### Computed longitudinal speed of sound, elastic constant C33 and Poisson's ratio for a set of crystals of space group R-3m

Listed in the table are the longitudinal speed of sound, elastic constant C33 and Poisson's ratio of 14 crystals of space group R-3m, computed with PET-OMat-S using the UPET code.

```
crystal,longitudinal speed of sound (km/s),C33 (GPa),Poisson's ratio
Sc4AlN5,9.56,432,0.216
ScTaC2,7.23,427,0.202
SrZrN2,6.96,306,0.213
NiO,6.73,281,0.284
Hf3NbC4,6.43,448,0.210
LiTiS2,6.15,118,0.238
Mg,5.48,57,0.253
Al7Ag,5.47,113,0.340
MnCo2Ni2,5.44,308,0.202
Zr2FeNi3,5.02,254,0.300
HfNbGe2,4.50,168,0.369
Ta2SiC,4.49,299,0.423
Y4MgScIr2,3.81,104,0.363
Na4HgAs2,3.16,58,0.267
```

The longitudinal speed of sound is highest for Sc4AlN5 (9.56 km/s) and lowest for Na4HgAs2 (3.16 km/s). If you sort the table by longitudinal speed of sound, you will find that a higher longitudinal speed of sound generally means a lower Poisson's ratio.

One exception is worth pointing out: NiO has a higher longitudinal speed of sound than MnCo2Ni2 (6.73 km/s against 5.44 km/s), but its Poisson's ratio is higher, 0.284 compared with 0.202. A similar longitudinal speed of sound does not guarantee a similar Poisson's ratio. Al7Ag has 5.47 km/s and MnCo2Ni2 has 5.44 km/s, yet their Poisson's ratio values are 0.340 and 0.202.